Calculations with r2SCAN0 in VASP 6.6.1 supply the minimum direct gaps of the 11 crystals of two elements gathered in the following table. Before these calculations, the structures were relaxed with another method, HSE06+D3. The mean atomic mass is given by the chemical formula alone and was not calculated.

```
crystal           mean atomic mass (u)  minimum direct gap (eV)
CO2 (rutile)                        15                      9.9
CO2 (Pbcn)                          15                      9.5
CO2 (Pnma)                          15                      9.6
CS2 (rutile)                        25                      5.0
SiS2 (CdI2 type)                    31                      3.9
GaS (R-3m)                          51                      3.6
Se2C (rutile)                       57                      4.2
Se2C (P4_2/mnm)                     57                      4.2
SnS2 (CdI2 type)                    61                      3.8
GaSe (R-3m)                         74                      2.6
Te2C (rutile)                       89                      3.1
```

Broadly, the minimum direct gap and the mean atomic mass move in opposite directions, with some exceptions. An exception appears with Se2C (rutile) and SiS2. Although Se2C (rutile) has the larger minimum direct gap (4.2 eV against 3.9 eV), its mean atomic mass of 57 u is higher than the 31 u of SiS2. For the 3 crystals that contain oxygen, the minimum direct gap averages 9.7 eV, whereas the other crystals average 3.8 eV. With 9.9 eV, CO2 (rutile) has the largest minimum direct gap in the table, and GaSe has the smallest, at 2.6 eV.